What you see in the table are the electron affinity and band gap of 13 films that contain germanium, calculated with HSE06@PBE using GPAW. The geometry of each crystal comes from an earlier relaxation with PBE.

\begin{tabular}{lrrrr}
\hline
crystal & crystal structure & film & electron affinity (eV) & band gap (eV) \\
\hline
Mg4SiGe(11-20) & R-3m & 9.0 Å & 3.13 & 0.89 \\
CaGaGeH(11-20) & P3m1 & 10.4 Å & 3.40 & 0.89 \\
Ge2SnTeSe2(11-20) & P3m1 & 8.3 Å & 3.93 & 1.17 \\
GeSnTeS(010) & Cm & 8.4 Å & 3.71 & 1.32 \\
Si2Ge3Sn(010) & Imm2 & 6.1 Å, H-capped & 3.16 & 1.46 \\
GeSnN2(010) & Ima2 & 7.8 Å & 3.11 & 1.91 \\
MgGeN2(11-20) & P3m1 & 6.5 Å & 3.85 & 2.15 \\
Si5Ge(11-20) & P3m1 & 5.9 Å, H-capped & 3.07 & 2.17 \\
Si4Ge(001) & C2/m & 8.3 Å, H-capped & 3.26 & 2.18 \\
Ge2N2O(110) & Imm2 & 11.8 Å & 4.81 & 2.91 \\
HfGeO4(100) & Cmmm & 6.5 Å & 6.16 & 3.15 \\
Na2ZnGeO4(010) & C2/m & 6.1 Å & 2.63 & 4.09 \\
MgGeO3(001) & C2/c & 5.1 Å & 3.29 & 4.42 \\
\hline
\end{tabular}

Sorting by band gap tells you little about the electron affinity. The two don't follow each other in any obvious way in this set. Averaged over the 4 crystals that contain oxygen, the band gap is 3.64 eV. Over the remaining crystals it is 1.57 eV.